## Calculated bulk modulus, maximum zone-centre phonon frequency without LO shift and shear modulus for crystals that contain nickel

This table contains calculated values of bulk modulus, maximum zone-centre phonon frequency without LO shift and shear modulus for 10 crystals that contain nickel. The calculations used SevenNet-l3i5 and were carried out in SevenNet 0.13.0.

<table>
<tr><th>crystal</th><th>bulk modulus (GPa)</th><th>max. phonon at Γ, no LO shift (cm⁻¹)</th><th>shear modulus (GPa)</th></tr>
<tr><td>Nb2NiPtSi2 (P2_1/m)</td><td>203.1</td><td>394.53</td><td>68.3</td></tr>
<tr><td>Mn3Co4Ni (Amm2)</td><td>194.7</td><td>346.15</td><td>107.0</td></tr>
<tr><td>Mn2Ni5Pt (P4/mmm)</td><td>175.8</td><td>253.29</td><td>67.6</td></tr>
<tr><td>CoNiMoSi6 (I4mm)</td><td>171.3</td><td>422.31</td><td>41.4</td></tr>
<tr><td>CoNiCu3Pt (P4mm)</td><td>160.4</td><td>296.04</td><td>47.7</td></tr>
<tr><td>MnAl4NiRh2 (Cmmm)</td><td>155.7</td><td>373.61</td><td>51.6</td></tr>
<tr><td>NiPd3Si3Ge (Pm)</td><td>153.8</td><td>337.22</td><td>32.6</td></tr>
<tr><td>Sc2NiGeN4 (P-6m2)</td><td>136.8</td><td>576.01</td><td>24.4</td></tr>
<tr><td>CoNiRuGe6 (P3m1)</td><td>119.6</td><td>255.98</td><td>8.8</td></tr>
<tr><td>LiAlNi4Se8 (F-43m)</td><td>71.1</td><td>336.55</td><td>20.0</td></tr>
</table>

The data show a tendency for a higher shear modulus to go with a higher bulk modulus. Compare MnAl4NiRh2 (shear modulus 51.6 GPa, bulk modulus 155.7 GPa) with CoNiMoSi6 (shear modulus 41.4 GPa, bulk modulus 171.3 GPa). Here the crystal with the higher shear modulus has the lower bulk modulus.